### The density of states near the Fermi level and Fermi velocity of crystals of the Cu3Au type

None of the values in this table are measured. The density of states near the Fermi level and Fermi velocity of these 10 crystals of the Cu3Au type come from rSCAN calculations carried out in GPAW. Before these calculations, the structures had been relaxed with r2SCAN, which is not the method used for the values here. Unlike the other columns, the mean atomic mass needs no calculation, since the formula alone fixes it.

```json
[
  {"crystal": "TaIr3", "mean atomic mass (u)": 189.40, "DOS within 0.2 eV of the Fermi level (states/eV per atom)": 0.3, "mean Fermi velocity (×10⁵ m/s)": 6.55},
  {"crystal": "InAu3", "mean atomic mass (u)": 176.43, "DOS within 0.2 eV of the Fermi level (states/eV per atom)": 0.3, "mean Fermi velocity (×10⁵ m/s)": 13.19},
  {"crystal": "Pt3Ru", "mean atomic mass (u)": 171.58, "DOS within 0.2 eV of the Fermi level (states/eV per atom)": 1.5, "mean Fermi velocity (×10⁵ m/s)": 3.42},
  {"crystal": "TaRu3", "mean atomic mass (u)": 121.04, "DOS within 0.2 eV of the Fermi level (states/eV per atom)": 1.1, "mean Fermi velocity (×10⁵ m/s)": 5.08},
  {"crystal": "TaZn3", "mean atomic mass (u)": 94.27, "DOS within 0.2 eV of the Fermi level (states/eV per atom)": 0.3, "mean Fermi velocity (×10⁵ m/s)": 6.11},
  {"crystal": "VRu3", "mean atomic mass (u)": 88.54, "DOS within 0.2 eV of the Fermi level (states/eV per atom)": 1.1, "mean Fermi velocity (×10⁵ m/s)": 4.59},
  {"crystal": "InCu3", "mean atomic mass (u)": 76.36, "DOS within 0.2 eV of the Fermi level (states/eV per atom)": 0.3, "mean Fermi velocity (×10⁵ m/s)": 12.25},
  {"crystal": "VCo3", "mean atomic mass (u)": 56.94, "DOS within 0.2 eV of the Fermi level (states/eV per atom)": 0.7, "mean Fermi velocity (×10⁵ m/s)": 3.12},
  {"crystal": "VMn3", "mean atomic mass (u)": 53.94, "DOS within 0.2 eV of the Fermi level (states/eV per atom)": 1.4, "mean Fermi velocity (×10⁵ m/s)": 3.72},
  {"crystal": "YAl3", "mean atomic mass (u)": 42.46, "DOS within 0.2 eV of the Fermi level (states/eV per atom)": 0.3, "mean Fermi velocity (×10⁵ m/s)": 8.68}
]
```

If we sort the table by Fermi velocity, InAu3 comes out on top with 13.19 ×10⁵ m/s and VCo3 at the bottom with 3.12 ×10⁵ m/s. A higher density of states near the Fermi level usually goes with a lower Fermi velocity in this table. This is a tendency, and it has exceptions.

VMn3 and VCo3 run against this: VMn3 has the higher density of states near the Fermi level (1.4 states/eV per atom against 0.7 states/eV per atom), yet its Fermi velocity is higher (3.72 ×10⁵ m/s against 3.12 ×10⁵ m/s). Among the crystals that contain vanadium, of which there are 3, the Fermi velocity averages 3.81 ×10⁵ m/s. The rest of the table averages 7.90 ×10⁵ m/s.